For 15 crystals of three elements, the minimum direct gaps were computed at the LDA level with Quantum ESPRESSO 7.5. The results are collected in the table. The calculations were performed on structures previously relaxed at the rVV10 level. The mean atomic mass given in the table is derived from the formula, not from the calculations.

```
crystal            minimum direct gap (eV)  mean atomic mass (u)
Sn2SeS (Pmn2_1)                        0.9                    87
Pb2SO (P-4m2)                          0.4                   116
SnPb2I6 (P-3m1)                        1.8                   144
ZnPbSe2 (P3m1)                         1.2                   108
Ge2SeS (Pmn2_1)                        1.1                    64
Pb2SeS (P4/nmm)                        0.3                   131
SnPbO2 (P4mm)                          1.8                    89
HgGe2Br6 (P-3m1)                       1.7                    92
CdGe2Br6 (P-3m1)                       2.0                    82
Sc2Ge2Te5 (P-3m1)                      0.8                    97
HgPbSe2 (P3m1)                         0.4                   141
SnSeS (P3m1)                           0.7                    77
AlB5P6 (P-62m)                         0.6                    22
CdGe2I6 (P-3m1)                        1.9                   113
ZrSeS (P3m1)                           1.1                    67
```

The values in the table give no indication of a clear link between the minimum direct gap and the mean atomic mass. Among the crystals listed, CdGe2Br6 has the largest minimum direct gap, at 2.0 eV, and Pb2SeS the smallest, at 0.3 eV.